Here the calculated densities of states near the Fermi level are shown for 9 crystals that contain antimony. The values come from r2SCAN calculations carried out in VASP. The calculations start from structures that were relaxed earlier with PBE. The mean atomic mass in the table is not a result of the calculations. It follows directly from the chemical formula.

\begin{tabular}{lrr}
\hline
crystal & DOS within 0.2 eV of the Fermi level (states/eV per atom) & mean atomic mass (u) \\
\hline
Bi4Sb (I4/mmm) & 0.6 & 191.54 \\
Pt6GeSb (I4mm) & 0.7 & 170.61 \\
VMnSb2 (P-3m1) & 0.6 & 87.35 \\
CrSb (NiAs type) & 0.4 & 86.88 \\
Ni2CuSb (Heusler) & 0.5 & 75.67 \\
CoSbS (Pmn2\_1) & 0.1 & 70.92 \\
SrDyCdSbO6 (F-43m) & 0.6 & 58.03 \\
B2SbP3 (P3m1) & 0.2 & 39.38 \\
B2SbN (R3m) & 0.2 & 39.35 \\
\hline
\end{tabular}

At 0.7 states/eV per atom, the density of states near the Fermi level of Pt6GeSb is the highest in this set, while CoSbS has the lowest density of states near the Fermi level, 0.1 states/eV per atom. The density of states near the Fermi level mostly follows the mean atomic mass, so that a higher mean atomic mass tends to come with a higher density of states near the Fermi level. SrDyCdSbO6 and CrSb are one counterexample. The mean atomic mass of CrSb (86.88 u) is higher than that of SrDyCdSbO6 (58.03 u), but the density of states near the Fermi level of CrSb (0.4 states/eV per atom) is lower than that of SrDyCdSbO6 (0.6 states/eV per atom).